Calculated effective electron mass and lattice parameter a of crystals with the cubic perovskite structure

Below are calculated values for 14 crystals with the cubic perovskite structure. The table gives the effective electron mass and lattice parameter a, computed with SCAN in GPAW 26.7.0.

```
crystal	electron mass (mₑ)	a (Å)
CsSnBr3	0.127	5.829
CsPbI3	0.167	6.319
CsCdF3	0.418	4.464
SrHfO3	0.484	4.109
HfGeO3	0.293	4.071
KPbBr3	0.210	5.893
KTaO3	0.414	3.984
CsGeBr3	0.117	5.540
HfSnO3	0.264	4.112
CsCdBr3	0.186	5.525
KPbCl3	0.266	5.616
CsPbCl3	0.269	5.641
HfPbO3	0.281	4.122
CsPbBr3	0.214	5.918
```

The effective electron mass and the lattice parameter a tend to move in opposite directions. A larger effective electron mass usually comes with a smaller lattice parameter a. Compare CsPbBr3 with CsGeBr3. The effective electron mass is 0.214 mₑ for CsPbBr3 and 0.117 mₑ for CsGeBr3. The lattice parameter a is 5.918 Å for CsPbBr3 and 5.540 Å for CsGeBr3, so it is larger for the crystal with the larger effective electron mass. The series HfGeO3 0.293 mₑ, HfSnO3 0.264 mₑ, HfPbO3 0.281 mₑ replaces one element by the next one down its group. The effective electron mass neither rises nor falls all the way.